The following table holds results for 9 crystals of two elements, namely their elastic constant C44 and mean nearest-neighbour distance. These were computed with MACE-MPA-0 in MACE 0.3.16.

| crystal | C44 (GPa) | mean nearest-neighbour distance (Å) |
|---|---|---|
| Al5In2 (R-3m) | 13.44 | 2.878 |
| NbMo (CsCl type) | 37.58 | 2.800 |
| MgNb2 (P6_3/mmc) | 26.61 | 2.767 |
| CuPd3 (I4/mmm) | 77.67 | 2.736 |
| Nb2Ni (I4/mcm) | 56.98 | 2.593 |
| Co5Cu (P-3m1) | 76.34 | 2.472 |
| MnFe7 (P-6m2) | 71.65 | 2.411 |
| OsSi (P2_13) | 165.04 | 2.402 |
| MgO (zinc blende) | 82.42 | 1.993 |

The two ends of the mean nearest-neighbour distance column are Al5In2, whose value of 2.878 Å is the largest, and MgO, whose value of 1.993 Å is the smallest. As a general tendency, the mean nearest-neighbour distance and the elastic constant C44 move in opposite directions: crystals whose mean nearest-neighbour distance is larger usually have a lower elastic constant C44. This does not hold for CuPd3 and MnFe7. Although CuPd3 has the larger mean nearest-neighbour distance of the two (2.736 Å against 2.411 Å), its elastic constant C44 is higher, at 77.67 GPa against 71.65 GPa. The crystals MnFe7 and OsSi have nearly the same mean nearest-neighbour distance, 2.411 Å and 2.402 Å, but clearly different values of the elastic constant C44, 71.65 GPa and 165.04 GPa.